Table of density of states near the Fermi level and work function: films that contain copper

I used SIESTA with PBEsol to calculate the density of states near the Fermi level and work function of the 10 films that contain copper in this table. Structure relaxation was done earlier, with PBE.

| crystal | crystal structure | film | DOS within 0.2 eV of the Fermi level (states/eV per atom) | work function (eV) |
|---|---|---|---|---|
| CoNiCu(010) | Imm2 | 5.4 Å | 1.362 | 4.6 |
| TiCu(001) | – | 12 Å, Ti at the surface | 1.166 | 3.3 |
| Hf2CuPt(110) | – | 9 Å, Cu at the surface | 0.941 | 3.7 |
| TiCu2W(001) | – | 12 Å, W at the surface | 0.929 | 4.6 |
| TiCu2Mo(100) | Pmn2_1 | 6.6 Å | 0.923 | 4.3 |
| Ni3CuSn2(001) | Immm | 6.4 Å | 0.895 | 4.4 |
| TiAlCu2(110) | P4mm | 8.3 Å | 0.882 | 4.1 |
| SrCu2O3(100) | Pmmn | 4.0 Å | 0.563 | 4.4 |
| Sr2CuO3(100) | Immm | 3.6 Å | 0.440 | 0.7 |
| MnCu5(001) | P2/m | 12.7 Å | 0.438 | 4.8 |

I see no clear relation between work function and density of states near the Fermi level in this table. MnCu5(001) has the largest work function in the table, 4.8 eV, and Sr2CuO3(100) has the smallest work function, 0.7 eV.